**Density of states near the Fermi level and lattice parameter a of crystals with the rock-salt structure**

The table below lists the density of states near the Fermi level and lattice parameter a of 10 crystals with the rock-salt structure, calculated with rVV10 in Quantum ESPRESSO.

```
crystal,DOS within 0.2 eV of the Fermi level (states/eV per atom),a (Å)
NbN,0.52,4.4581
ZrAs,0.53,5.5155
ZrN,0.35,4.6265
InP,0.58,5.5842
InTe,0.52,6.3143
InSe,0.53,5.9558
ZrSi,0.25,5.4262
HfN,0.32,4.5719
TaC,0.32,4.4990
SiC,0.16,4.0839
```

Where a crystal has a higher density of states near the Fermi level than another, its lattice parameter a is in most cases larger as well. Exceptions exist, such as NbN compared with ZrSi. The density of states near the Fermi level of NbN (0.52 states/eV per atom) is higher than that of ZrSi (0.25 states/eV per atom), but its lattice parameter a (4.4581 Å) is smaller than 5.4262 Å. A pair with nearly identical density of states near the Fermi level is NbN and InSe, at 0.52 states/eV per atom and 0.53 states/eV per atom. Their values of lattice parameter a, 4.4581 Å and 5.9558 Å, are quite different. A mean lattice parameter a of 5.9514 Å is obtained for the 3 crystals that contain indium, compared with 4.7402 Å for the others.